## Calculated maximum zone-centre phonon frequency without LO shift and volume per atom for crystals of space group R-3m that contain platinum

The 8 crystals of space group R-3m that contain platinum in the table come with their maximum zone-centre phonon frequency without LO shift and volume per atom. These are MACE-MPA-0 results from MACE 0.3.16. Mean atomic masses were not calculated. They were taken from the formulas.

| crystal | max. phonon at Γ, no LO shift (cm⁻¹) | volume per atom (Å³) | mean atomic mass (u) |
|---|---|---|---|
| NiPtSi4 | 320.12 | 15.0 | 61.02 |
| CoPdPt2Si8 | 353.51 | 15.5 | 65.02 |
| Co3PtSiS2 | 336.72 | 13.6 | 66.30 |
| AlPt | 255.39 | 15.0 | 111.03 |
| Ti2FePt3 | 335.27 | 15.8 | 122.80 |
| Pt3Ru2 | 222.58 | 15.0 | 157.48 |
| Hf2FePt3 | 309.29 | 16.7 | 166.34 |
| PtIr | 176.01 | 14.9 | 193.65 |

The maximum zone-centre phonon frequency without LO shift and the mean atomic mass tend to move in opposite directions. Co3PtSiS2 and NiPtSi4 go against this tendency. Co3PtSiS2 has the higher maximum zone-centre phonon frequency without LO shift (336.72 cm⁻¹ against 320.12 cm⁻¹), but its mean atomic mass is higher (66.30 u against 61.02 u). Compare Co3PtSiS2 and Ti2FePt3. The maximum zone-centre phonon frequency without LO shift is almost equal (336.72 cm⁻¹ and 335.27 cm⁻¹). The mean atomic mass is clearly different (66.30 u and 122.80 u). The maximum zone-centre phonon frequency without LO shift ranges from 176.01 cm⁻¹ for PtIr to 353.51 cm⁻¹ for CoPdPt2Si8. 3 crystals in the table contain silicon. Their mean maximum zone-centre phonon frequency without LO shift is 336.78 cm⁻¹, compared with 259.71 cm⁻¹ for the remaining ones.